## Density and mean nearest-neighbour distance for crystals that contain rhenium

The density and mean nearest-neighbour distance given below for 15 crystals that contain rhenium were obtained from vdW-DF-cx calculations performed with SIESTA. The mean atomic mass listed in the table is not a calculated quantity but follows directly from the chemical formula.

```
crystal,structure,mean atomic mass (u),density (g/cm³),mean nearest-neighbour distance (Å)
ReMoTe4,P-6m2,132.1,8.79,2.73
CoRe6Mo,P-6m2,159.0,18.53,2.69
ReWS4,P-3m1,83.0,7.95,2.41
ReSeS,P-3m1,99.1,8.94,2.45
Re2SeS3,Cm,91.3,8.39,2.42
ReMo2,Fmmm,126.0,13.72,2.70
ReMoS4,Pm,68.4,6.57,2.40
ReMoSe4,P-6m2,99.7,8.29,2.55
ReWTe4,P-6m2,146.7,9.77,2.73
Re2W2Se5S3,P3m1,102.6,8.89,2.48
ReWO6,P4/mmm,58.3,7.15,1.88
ReMoS4,Cm,68.4,6.55,2.40
Re4Te3S5,Pm,107.3,8.81,2.47
NbReMo2S8,P-6m2,60.6,5.65,2.42
NbReTe3S,P3m1,115.7,8.10,2.66
```

CoRe6Mo (2.69 Å) and NbReTe3S (2.66 Å) differ little in mean nearest-neighbour distance. Their mean atomic masses, 159.0 u and 115.7 u, are however clearly distinct. As a rule, though not in every case, the mean atomic mass is higher for crystals whose mean nearest-neighbour distance is larger. The trend does not hold for ReMoTe4 and CoRe6Mo. The mean nearest-neighbour distance is larger for ReMoTe4 (2.73 Å) than for CoRe6Mo (2.69 Å), but the mean atomic mass of ReMoTe4, 132.1 u, is lower than the 159.0 u of CoRe6Mo.